Table lists 12 point defects in crystals that contain molybdenum with defect formation energy, maximum shift of a host atom and outward shift of the neighbours, calculated with PBE in Quantum ESPRESSO 7.5.

| crystal | crystal structure | defect | defect formation energy (eV) | max. shift of a host atom (Å) | mean outward shift of neighbours (Å) |
|---|---|---|---|---|---|
| WMoO6 | P4cc | O vacancy (next to 1 W), cell of 31 atoms | 2.56 | 0.65 | 0.7 |
| AlPtMo6 | Pm-3 | Pt-on-Al antisite, cell of 32 atoms | 0.71 | 0.02 | 0.0 |
| MoS2 | – | S vacancy, sheet, cell of 35 atoms | 2.31 | 0.09 | 0.0 |
| MoSi2C3 | P3m1 | Si-on-C antisite (next to 3 Mo and 1 Si), cell of 24 atoms | 1.63 | 0.36 | 0.3 |
| W2MoS6 | – | W vacancy (site 1 of 2), sheet, cell of 26 atoms | 6.72 | 0.09 | 0.0 |
| CoMoSi | half-Heusler | Si vacancy, cell of 23 atoms | 1.99 | 0.07 | 0.1 |
| TiNb2MoN4 | P3m1 | Nb-on-Mo antisite, cell of 32 atoms | -1.59 | 0.02 | 0.0 |
| TaMoN2 | Pmm2 | Ta-on-Mo antisite, cell of 32 atoms | -1.56 | 0.02 | 0.0 |
| NbMoN2 | P6_3/mmc | Nb-on-Mo antisite, cell of 32 atoms | -1.33 | 0.02 | 0.0 |
| WMo | P4/mmm | Mo-on-W antisite, +0.75% biaxial strain in the (001) plane, cell of 32 atoms | 0.06 | 0.00 | 0.0 |
| NbVMo2O10 | P4mm | O vacancy (next to 1 V), cell of 27 atoms | 2.99 | 0.82 | 0.8 |
| TiMoC2 | R-3m | Ti vacancy, cell of 27 atoms | 5.25 | 0.15 | 0.0 |

The largest maximum shift of a host atom belongs to the O vacancy in NbVMo2O10 (0.82 Å) and the smallest to the Mo-on-W antisite in WMo (0.00 Å). Crystals with a higher defect formation energy mostly have a larger maximum shift of a host atom as well. The W vacancy in W2MoS6 and the O vacancy in WMoO6 go against the trend. Defect formation energy: 6.72 eV and 2.56 eV. Maximum shift of a host atom: 0.09 Å and 0.65 Å, so the maximum shift of a host atom of the W vacancy in W2MoS6 is smaller.

Reference for the defect energies is the pure elements, with which atoms are exchanged. All defects are neutral.